Defect formation energy and maximum shift of a host atom for a set of phosphorus interstitials

I ran MACE-MPA-0 calculations in MACE 0.3.16 for 9 phosphorus interstitials. The table gives the resulting defect formation energy and maximum shift of a host atom for each of them.

| crystal | crystal structure | defect | defect formation energy (eV) | max. shift of a host atom (Å) |
|---|---|---|---|---|
| NaCdP | P6_3mc | P interstitial, cell of 25 atoms | 0.6 | 0.38 |
| Al2AsP | R3m | P interstitial, −1% biaxial strain in the (0001) plane, cell of 29 atoms | 2.8 | 1.08 |
| NiP3 | Im-3 | P interstitial, cell of 33 atoms | 2.0 | 0.07 |
| AlP | NiAs type | P interstitial, cell of 49 atoms | 2.2 | 1.42 |
| Al2PN | R3m | P interstitial, cell of 29 atoms | 1.5 | 1.73 |
| Al3Ga3AsP5 | Cm | P interstitial, cell of 25 atoms | 2.9 | 0.67 |
| Ga4AsP3 | Amm2 | P interstitial, cell of 33 atoms | 2.9 | 0.97 |
| NaSnP | P6_3mc | P interstitial, cell of 25 atoms | 1.1 | 0.41 |
| Al4As3P | Amm2 | P interstitial, cell of 65 atoms | 2.3 | 1.10 |

Among these crystals, knowing the maximum shift of a host atom tells me little about the defect formation energy. Averaged over the 4 crystals that contain arsenic, the defect formation energy is 2.7 eV, against 1.5 eV for the rest.